Crystals that contain nickel: elastic constant C44, formation energy and minimum optical phonon frequency

The table lists the elastic constant C44, formation energy and minimum optical phonon frequency of 14 crystals that contain nickel, all calculated with MACE-MPA-0 in MACE 0.3.16.

```
crystal             C44 (GPa)  formation energy (eV/atom)  min. optical phonon at Γ (cm⁻¹)
NbNi2Si2 (I4/mmm)        84.4                      -0.582                           104.41
FeNi6Pt (Fm-3m)         131.8                      -0.062                           100.68
Ni7Au (Fm-3m)           120.6                       0.088                            93.84
NiAg2Sn (F-43m)          37.2                       0.050                            92.41
TiAlNi (P3m1)            29.2                      -0.237                            81.52
Al2NiB6 (R-3m)           13.1                       0.034                            68.01
NiPd2MoGe2 (P-4m2)       20.4                      -0.228                            60.44
ZnCr2Ni3 (P4/mmm)       131.6                      -0.024                            58.69
In2Ni3Cu3 (R-3m)         24.8                      -0.008                            52.74
Ni3PtRu3Ge4 (P3m1)       38.1                      -0.163                            48.77
FeNi2Pt2 (R-3m)          51.9                      -0.049                            44.73
NiPdRuSi6 (P3m1)         28.7                      -0.289                            37.67
NiCu7 (Im-3m)           103.1                       0.040                           -41.93
NiRh7 (Im-3m)           110.8                       0.308                          -147.55
```

For these crystals, there is no evident connection between the minimum optical phonon frequency and the formation energy. The minimum optical phonon frequency ranges from -147.55 cm⁻¹ for NiRh7 up to 104.41 cm⁻¹ for NbNi2Si2. Negative values in the phonon table are how imaginary frequencies are written, so any structure whose row contains one is not stable in this form.